# Films that contain hafnium: density of states near the Fermi level and work function

Below are the density of states near the Fermi level and work function of 10 films that contain hafnium. Each value was computed with optB88-vdW in CP2K 2026.2. The crystal structures were relaxed beforehand with r2SCAN.

| crystal | crystal structure | film | DOS within 0.2 eV of the Fermi level (states/eV per atom) | work function (eV) |
|---|---|---|---|---|
| HfReSi(10-10) | P-62m | 6.0 Å | 0.630 | 4.5 |
| HfMo2Si6(001) | C222 | 6.5 Å | 0.536 | 4.5 |
| HfNb2MoC4(010) | C2/m | 7.9 Å | 0.529 | 4.1 |
| ZrHfTiN3(11-20) | P3m1 | 7.8 Å | 0.526 | 3.4 |
| HfGaNi(10-10) | P-62m | 17.6 Å | 0.508 | 4.2 |
| ZrHfN2(11-20) | P-6m2 | 9.4 Å | 0.452 | 4.0 |
| ZrHf4N5(010) | Immm | 9.0 Å | 0.434 | 2.5 |
| HfTiCN(110) | P4/mmm | 4.4 Å | 0.350 | 3.1 |
| Hf3Ti2C5(010) | Immm | 9.0 Å | 0.167 | 4.4 |
| HfB2(10-11) | P6/mmm | 19.2 Å | 0.160 | 4.7 |

- The work function is largest for HfB2(10-11) (4.7 eV) and smallest for ZrHf4N5(010) (2.5 eV).
- The table shows no clear relation between density of states near the Fermi level and work function.
- With densities of states near the Fermi level of 0.536 states/eV per atom and 0.526 states/eV per atom, HfMo2Si6(001) and ZrHfTiN3(11-20) are almost equal in density of states near the Fermi level. Their work functions, 4.5 eV and 3.4 eV, are not.